Values of maximum zone-centre phonon frequency without LO shift, volume per atom and minimum optical phonon frequency for 6 crystals of two elements are given below. They were computed with UPET 0.3.1 using PET-OMat-S. The column for mean atomic mass is computed from the formula alone.

| crystal | max. phonon at Γ, no LO shift (cm⁻¹) | volume per atom (Å³) | min. optical phonon at Γ (cm⁻¹) | mean atomic mass (u) |
|---|---|---|---|---|
| FeTe (NiAs type) | 167 | 19.06 | 85.8 | 91.72 |
| LaF3 (Pnma) | 433 | 14.62 | 75.1 | 48.98 |
| TiF2 (fluorite) | 326 | 11.67 | 283.3 | 28.62 |
| Al3Rh (P6_3/mmc) | 370 | 15.56 | 80.4 | 45.96 |
| TiAu2 (I4/mmm) | 204 | 17.13 | 109.2 | 147.27 |
| YGa3 (Cu3Au type) | 193 | 19.78 | 77.7 | 74.52 |

Crystals with a higher maximum zone-centre phonon frequency without LO shift tend to have a smaller volume per atom. LaF3 and TiF2 do not follow this tendency. The maximum zone-centre phonon frequency without LO shift of LaF3 is higher (433 cm⁻¹ vs. 326 cm⁻¹), yet its volume per atom is larger than that of TiF2 (14.62 Å³ vs. 11.67 Å³). Among the crystals listed, volume per atom is largest for YGa3 and smallest for TiF2, with 19.78 Å³ and 11.67 Å³ respectively.